This table reports calculated volume per atom, Fermi velocity and density for 7 crystals that contain titanium. The calculations used PBEsol in VASP.

\begin{tabular}{lrrrr}
\hline
crystal & structure & volume per atom (Å³) & mean Fermi velocity (×10⁵ m/s) & density (g/cm³) \\
\hline
KTiPI & R3m & 25.9 & 1.101 & 3.923 \\
TiAl2Mo & Pmmm & 15.2 & 3.972 & 5.386 \\
TiMoCN & R3m & 9.8 & 5.302 & 7.188 \\
TiAlPd2 & Heusler & 14.7 & 2.978 & 8.101 \\
TiCu2Ag & F-43m & 13.9 & 3.170 & 8.451 \\
TiBi & NiAs type & 23.1 & 2.210 & 9.225 \\
TiWN2 & P4/mmm & 9.7 & 6.516 & 11.169 \\
\hline
\end{tabular}

Across the table, volume per atom and Fermi velocity tend to run in opposite directions: crystals with a larger volume per atom mostly have a lower Fermi velocity. TiAl2Mo and TiAlPd2 depart from this tendency. TiAl2Mo has the larger volume per atom (15.2 Å³ against 14.7 Å³), yet its Fermi velocity (3.972 ×10⁵ m/s) is higher than that of TiAlPd2 (2.978 ×10⁵ m/s). The smallest volume per atom in the table is that of TiWN2 (9.7 Å³), and the largest volume per atom is that of KTiPI (25.9 Å³).